Table of maximum atomic spin moment and density for crystals that contain nickel

Listed here are 13 crystals that contain nickel with their maximum atomic spin moment and density, all calculated with PBEsol using VASP.

| crystal | structure | max. spin moment of an atom (μB) | density (g/cm³) |
|---|---|---|---|
| MgNiO2 | R-3m | 1.511 | 5.3 |
| Nd2NiSi3 | P-6m2 | 2.954 | 6.3 |
| Fe3NiAsP | Pmn2_1 | 1.688 | 8.2 |
| FeNiSb | half-Heusler | 2.877 | 8.2 |
| Co3Ni3N2 | P321 | 0.603 | 8.5 |
| Mn2Fe2Ni3Pd | P4mm | 3.442 | 8.8 |
| MnNi2Sb | P4_2/mmc | 3.646 | 8.8 |
| MnFeNi2 | P-6m2 | 2.262 | 9.1 |
| MnFeNi9Pd | Amm2 | 3.154 | 9.4 |
| Co4NiRuGe4 | P4/mmm | 0.558 | 9.6 |
| NiAg | I4_1/amd | 0.223 | 10.3 |
| MnNi5CuPt | Pmmm | 3.216 | 11.1 |
| NiPtO2 | R-3m | 0.813 | 11.3 |

There is no evident connection here between density and maximum atomic spin moment.